We calculated the band gaps of 13 crystals that contain cadmium. The calculations used AM05 and were run in SIESTA. These calculations start from structures relaxed with a different method, PBE. The mean atomic mass comes from the formula, not from the calculations.

```
crystal	band gap (eV)	mean atomic mass (u)
ZnCdPb3Se5 (Cm)	0.668	119
ZnCd2Te3 (P3m1)	0.658	112
Zn3CdO4 (P3m1)	0.236	47
MgCdSe2 (P3m1)	1.424	74
MgZn2Cd3O6 (P3m1)	0.277	49
CdZnS2 (P3m1)	1.455	60
MgZnCd4O6 (P3m1)	0.159	53
Cd4SeS3 (P3m1)	0.879	78
ZnCdSn2PbSe5 (Cm)	0.309	102
CdHg4Se5 (I-4m2)	0.000	131
In2CdO4 (spinel)	0.862	58
CdTe (wurtzite)	0.660	120
Cd6SeS5 (C2/m)	0.000	76
```

Across these crystals, the band gap says little about the mean atomic mass.

The band gaps here come from AM05. They are usually smaller than measured values.